**Computed longitudinal speed of sound, Poisson's ratio and estimated Vickers hardness, crystals of space group Cm that contain phosphorus**

The table below lists the longitudinal speed of sound, Poisson's ratio and estimated Vickers hardness of 7 crystals of space group Cm that contain phosphorus, which I calculated with PET-MAD-S 1.6 in UPET.

```json
[
  {"crystal": "Al2GaSb2P", "longitudinal speed of sound (km/s)": 4.96, "Poisson's ratio": 0.2556, "estimated Vickers hardness (GPa)": 5.2},
  {"crystal": "AlIn4BAs5P", "longitudinal speed of sound (km/s)": 4.59, "Poisson's ratio": 0.2852, "estimated Vickers hardness (GPa)": 4.9},
  {"crystal": "Al3Ga2InP6", "longitudinal speed of sound (km/s)": 6.32, "Poisson's ratio": 0.2572, "estimated Vickers hardness (GPa)": 6.7},
  {"crystal": "In4AsP3", "longitudinal speed of sound (km/s)": 4.53, "Poisson's ratio": 0.2998, "estimated Vickers hardness (GPa)": 4.4},
  {"crystal": "Al2Ga4SbAs3P2", "longitudinal speed of sound (km/s)": 5.22, "Poisson's ratio": 0.2487, "estimated Vickers hardness (GPa)": 6.2},
  {"crystal": "Al2In3As2P3", "longitudinal speed of sound (km/s)": 5.06, "Poisson's ratio": 0.2797, "estimated Vickers hardness (GPa)": 5.1},
  {"crystal": "Al3Ga2InAs3P3", "longitudinal speed of sound (km/s)": 5.54, "Poisson's ratio": 0.2583, "estimated Vickers hardness (GPa)": 6.1}
]
```

As a rule in this table, a higher Poisson's ratio goes together with a lower estimated Vickers hardness. Al3Ga2InP6 and Al2GaSb2P go against this. Al3Ga2InP6 has the higher Poisson's ratio of the two, 0.2572 compared with 0.2556, but its estimated Vickers hardness, 6.7 GPa, is higher than the 5.2 GPa of Al2GaSb2P.